**Crystals of three elements compared by formation energy, density and volume per atom**

Using PET-OMat-S in UPET, formation energy, density and volume per atom were calculated for 11 crystals of three elements, and the table gives the results. Unlike the other columns, the mean atomic mass comes from the formula, not from the calculations.

```
crystal,mean atomic mass (u),formation energy (eV/atom),density (g/cm³),volume per atom (Å³)
YInN2 (Cmmm),57.9,-0.76,6.9,13.92
AlB3N4 (P-43m),14.4,-1.01,3.4,7.09
Al3NiCu3 (Cm),47.2,-0.30,6.2,12.72
TaVRu2 (P4/mmm),108.5,-0.28,12.2,14.80
TaW2Si6 (Fmmm),79.7,-0.35,9.4,14.04
ZrTiCu2 (P4mm),66.5,-0.09,6.9,15.98
HfSi5N8 (R-3m),30.8,-0.92,5.5,9.35
Ta2CrB2 (P4/mbm),87.1,-0.71,12.7,11.41
Be5CdTe6 (P31m),76.9,-0.37,5.2,24.64
Si7SnC8 (R3m),25.7,-0.06,3.8,11.17
CoNi2Si6 (Cmmm),38.3,-0.41,4.9,13.04
```

Crystals with a higher mean atomic mass mostly have a larger volume per atom as well, though not without exceptions. Against the trend, the volume per atom of Ta2CrB2 (11.41 Å³) is smaller than that of YInN2 (13.92 Å³), even though the mean atomic mass of Ta2CrB2 is higher, 87.1 u against 57.9 u.